Calculated band gaps of crystals that contain oxygen

Values of band gaps for 17 crystals that contain oxygen are given below. They were calculated with VASP 6.6.1 at the HSE03 level. Relaxation of the structures was done earlier with PBEsol, not with the method used here. The mean atomic mass needs no calculation. It is fixed by the formula.

| crystal | structure | mean atomic mass (u) | band gap (eV) |
|---|---|---|---|
| V3WO8 | P2/m | 38.7 | 0.00 |
| La2ScAlO6 | P4/mmm | 44.6 | 4.07 |
| Sr2ZrTiO6 | Fm-3m | 41.0 | 3.73 |
| DyNbO4 | P2/c | 53.2 | 4.66 |
| SnO2 | P4_2/nmc | 50.2 | 2.19 |
| Rb2O | antifluorite | 62.3 | 2.57 |
| V3MoO8 | P2/m | 31.4 | 0.00 |
| K2NaLiTa4O12 | Amm2 | 51.2 | 3.41 |
| CsCuO2 | Cmcm | 57.1 | 2.65 |
| HfZnCdSnO6 | R3 | 57.1 | 3.71 |
| LiHfTiBiO6 | F-43m | 53.8 | 2.34 |
| KTaO3 | cubic perovskite | 53.6 | 3.25 |
| YScTa2O8 | P2 | 52.0 | 5.51 |
| SrCaHf2O6 | Fm-3m | 58.1 | 5.03 |
| ScI3O9 | P6_3 | 43.8 | 4.43 |
| CeGeO4 | I4_1/a | 46.1 | 3.07 |
| Ba2Sc4ZrHfO12 | Pm | 45.8 | 4.77 |

The band gap does not follow the mean atomic mass in any clear way in these data. The mean band gap is 4.70 eV for crystals that contain scandium, of which there are 4. For the rest it is 2.82 eV. DyNbO4 and LiHfTiBiO6 are close in mean atomic mass (53.2 u, 53.8 u) but not in band gap (4.66 eV, 2.34 eV).